Listed below are 8 crystals of space group P4/nmm together with their density and volume per atom, as obtained from calculations with PBE in VASP. The column for mean atomic mass requires no calculation, since it is determined by the chemical formula.

| crystal | density (g/cm³) | volume per atom (Å³) | mean atomic mass (u) |
|---|---|---|---|
| PtSe2 | 8.459 | 23.10 | 117.7 |
| CsRh2 | 6.127 | 30.60 | 112.9 |
| Sn2Te | 6.624 | 30.50 | 121.7 |
| PbB2 | 8.634 | 14.67 | 76.3 |
| KTi | 1.968 | 36.68 | 43.5 |
| NaTi2 | 2.803 | 23.45 | 39.6 |
| CsAs2 | 5.018 | 31.19 | 94.3 |
| PdSiC | 6.604 | 12.28 | 48.8 |

In general, the density is lower where the volume per atom is larger. The trend does not hold for all pairs. The volume per atom of PtSe2 is larger than that of PdSiC (23.10 Å³ against 12.28 Å³), but its density is higher (8.459 g/cm³ against 6.604 g/cm³).

PtSe2 has the larger volume per atom, yet it is denser than PdSiC. Its atoms are heavier on average (117.7 u against 48.8 u), and that accounts for the difference in density. Another case of this kind concerns CsRh2 and NaTi2. The volume per atom of CsRh2, at 30.60 Å³, is larger than the 23.45 Å³ found for NaTi2. Nevertheless, its density is higher, with 6.127 g/cm³ compared with 2.803 g/cm³. Although the atoms of CsRh2 occupy more volume than those of NaTi2, CsRh2 has the higher density. This follows entirely from the mean atomic mass, which is 112.9 u for CsRh2 and 39.6 u for NaTi2. With a volume per atom of 23.10 Å³, PtSe2 is nearly matched by NaTi2 (23.45 Å³) in this respect, yet the density differs markedly, being 8.459 g/cm³ for PtSe2 and 2.803 g/cm³ for NaTi2. Among the entries, KTi has the largest volume per atom, at 36.68 Å³, and PdSiC has the smallest volume per atom, at 12.28 Å³.

The densities here are likely slightly low, since PBE usually gives volumes a little larger than measured.